### Volume per atom, formation energy and lattice parameter b for a set of crystals of space group Ibam that contain sulfur

For 9 crystals of space group Ibam that contain sulfur, the volume per atom, formation energy and lattice parameter b were calculated with PBEsol, using VASP. The values are collected below.

| crystal | volume per atom (Å³) | formation energy (eV/atom) | b (Å) |
|---|---|---|---|
| Na2CdS2 | 23.212 | −0.88 | 10.77 |
| Cs2CoS2 | 29.698 | −0.79 | 13.66 |
| Ag3AuS2 | 20.695 | 0.08 | 8.69 |
| Tl2Cu2SnS4 | 21.885 | −0.32 | 11.31 |
| CuAg3S2 | 19.872 | −0.03 | 10.82 |
| Cs2CrS2 | 31.321 | −0.84 | 13.84 |
| Li2Tl2SnS4 | 23.230 | −0.71 | 10.99 |
| Cs2MnS2 | 31.691 | −0.96 | 13.73 |
| InAg3S2 | 24.276 | 0.00 | 9.27 |

The lattice parameter b is largest for Cs2CrS2 (13.84 Å) and smallest for Ag3AuS2 (8.69 Å). Sorting by lattice parameter b roughly sorts by formation energy as well, but in the opposite direction. Tl2Cu2SnS4 and Na2CdS2 go the other way. Although the lattice parameter b of Tl2Cu2SnS4 is larger (11.31 Å versus 10.77 Å), its formation energy of −0.32 eV/atom is higher than the −0.88 eV/atom found for Na2CdS2.